### Minimum direct gap, volume per atom and effective electron mass of crystals of space group R3 that contain nitrogen

For 16 crystals of space group R3 that contain nitrogen, minimum direct gap, volume per atom and effective electron mass were calculated with r2SCAN using VASP. The results are given below.

```
crystal      minimum direct gap (eV)  volume per atom (Å³)  electron mass (mₑ)
In5BN6                           0.5                  13.4                 0.1
Ga2InN3                          1.2                  12.8                 0.1
ScIn5N6                          0.9                  15.4                 0.1
Ga5InN6                          1.7                  12.1                 0.2
AlGa5N6                          2.7                  11.3                 0.2
ScGa5N6                          2.6                  11.9                 0.2
Ga5BN6                           2.8                  10.3                 0.2
Zn2Ge2N3Cl3                      1.7                  14.7                 0.2
Si3Sn3N8                         2.0                  12.2                 0.2
Zr3Sn3N8                         1.6                  15.5                 0.3
Ga2BN3                           3.0                   9.4                 0.3
Al5BN6                           5.1                   9.6                 0.4
Si3Ge3N8                         3.7                  10.4                 0.4
AlB5N6                           6.2                   6.6                 0.4
Hf3Si3N8                         3.2                  11.6                 0.9
Zr3Si3N8                         2.9                  11.8                 1.0
```

A larger volume per atom is mostly accompanied by a smaller minimum direct gap. The tendency does not hold for Zr3Sn3N8 compared with In5BN6. Although the volume per atom of Zr3Sn3N8 is larger (15.5 Å³ against 13.4 Å³), its minimum direct gap, 1.6 eV, is larger than the 0.5 eV of In5BN6. For the subset of 3 crystals that contain aluminium, the average minimum direct gap is 4.7 eV. The complementary subset averages 2.1 eV.